## Calculated work function, surface energy, mean nearest-neighbour distance and density of states near the Fermi level of films with (100) faces that contain germanium

The values in the table come from PBEsol calculations in Quantum ESPRESSO and give the work function, surface energy, mean nearest-neighbour distance and density of states near the Fermi level of 8 films with (100) faces that contain germanium.

| crystal | crystal structure | film | work function (eV) | surface energy (J/m²) | mean nearest-neighbour distance (Å) | DOS within 0.2 eV of the Fermi level (states/eV per atom) |
|---|---|---|---|---|---|---|
| NaAlGe(100) | P4/nmm | 6.2 Å | 3.709 | 0.694 | 2.734 | 0.3 |
| ZrPtGe2(100) | Pmn2_1 | 8.2 Å | 4.187 | 1.373 | 2.591 | 0.5 |
| LaPd2Ge2(100) | I4/mmm | 6.5 Å | 3.974 | 1.384 | 2.598 | 0.9 |
| Pt2SiGe(100) | Pmn2_1 | 7.3 Å | 4.878 | 1.536 | 2.400 | 0.4 |
| PdPtSiGe(100) | Pmn2_1 | 7.1 Å | 4.771 | 1.539 | 2.399 | 0.4 |
| MnAlGe(100) | P4/nmm | 9.6 Å | 4.644 | 1.630 | 2.473 | 0.6 |
| TiGe2(100) | Fddd | 6.2 Å | 4.079 | 1.829 | 2.542 | 0.9 |
| Hf3Ge2(100) | P4/mbm | 10.7 Å | 3.946 | 2.378 | 2.683 | 0.9 |

NaAlGe(100) has the largest mean nearest-neighbour distance in the table, 2.734 Å, and PdPtSiGe(100) has the smallest, 2.399 Å. In most cases, a crystal with a larger mean nearest-neighbour distance has a smaller work function. Compared with TiGe2(100), ZrPtGe2(100) has a larger mean nearest-neighbour distance, 2.591 Å against 2.542 Å, but a work function that is larger, 4.187 eV against 4.079 eV.